Crystals that contain manganese and their calculated formation energy and net spin moment per atom

The formation energy and net spin moment per atom given here for 14 crystals that contain manganese were obtained by calculation, with PBE+U as the method and VASP 6.6.1 as the code.

```
crystal       structure  formation energy (eV/atom)  net moment per atom (μB)
MnSe2O6          P2_1/c                       -1.43                      0.33
Mn2Sn2PbO8           C2                       -1.49                      0.31
VMn2Cu3O6          C2/m                       -1.64                      0.00
MgMn8O13            R-3                       -1.90                      1.46
V3MnCu2O8          P31c                       -1.98                      0.57
Li5Mn5Ni2O12         C2                       -1.99                      1.00
NaMnSn3O8            Cm                       -2.03                      0.31
NaV3Mn4O12         Im-3                       -2.08                      1.00
VMn2MoO8           C2/m                       -2.12                      0.75
VMnO3            P2_1/c                       -2.28                      0.00
K3MnCu2F9        P4/mmm                       -2.60                      0.20
Mg2Nb2MnO8         C2/c                       -2.95                      0.00
Sr2MnO3F         P4/nmm                       -3.00                      0.57
Sr3ScMnO6          C2/c                       -3.09                      0.36
```

Looking at the formation energy column, MnSe2O6 stands at the top with -1.43 eV/atom, whereas Sr3ScMnO6, at -3.09 eV/atom, has the lowest formation energy of the table. No clear connection between the net spin moment per atom and the formation energy can be seen in these results.